For 10 crystals of space group I4mm that contain molybdenum we calculated the lattice parameter a, basal-plane product of resistivity and mean free path and density of states near the Fermi level with PBEsol, using the unnamed plane-wave code. The results are collected in the table below. Unlike the other columns, the mean atomic mass needs no calculation, since the formula alone determines it. Keep in mind that these calculations say nothing about whether every crystal listed can actually be made. Some are known only on paper.

```
crystal   mean atomic mass (u)  a (Å)  basal-plane product of resistivity and mean free path (×10⁻¹⁶ Ω m²)  DOS within 0.2 eV of the Fermi level (states/eV per atom)
TiTaMo                  108.26   3.20                                                                  5.1                                                        1.4
Ti2MoCN2                 38.62   3.01                                                                  5.6                                                        0.4
NbVMo                    79.93   3.11                                                                  5.6                                                        1.0
TaNbMo                  123.27   3.21                                                                  5.6                                                        0.9
TiNbMo                   78.91   3.19                                                                  5.7                                                        1.4
TaNbMoC3                 67.64   3.12                                                                  6.7                                                        0.4
NbMo2CN2                 54.14   3.01                                                                  6.8                                                        0.5
NbWMo                   124.23   3.18                                                                  8.2                                                        0.4
TaWMo                   153.58   3.18                                                                  8.8                                                        0.4
MoSiGe                   65.55   3.24                                                                 62.1                                                        0.1
```

Sorting by basal-plane product of resistivity and mean free path and by density of states near the Fermi level gives broadly opposite orders, since crystals with a larger basal-plane product of resistivity and mean free path tend to have a lower density of states near the Fermi level. A counterexample: NbMo2CN2 (basal-plane product of resistivity and mean free path 6.8 ×10⁻¹⁶ Ω m², density of states near the Fermi level 0.5 states/eV per atom) and Ti2MoCN2 (basal-plane product of resistivity and mean free path 5.6 ×10⁻¹⁶ Ω m², density of states near the Fermi level 0.4 states/eV per atom). The basal-plane product of resistivity and mean free path of NbMo2CN2 is larger, yet its density of states near the Fermi level is higher. Ti2MoCN2 and TiNbMo have nearly the same basal-plane product of resistivity and mean free path (5.6 ×10⁻¹⁶ Ω m² and 5.7 ×10⁻¹⁶ Ω m²), but clearly different density of states near the Fermi level: 0.4 states/eV per atom against 1.4 states/eV per atom.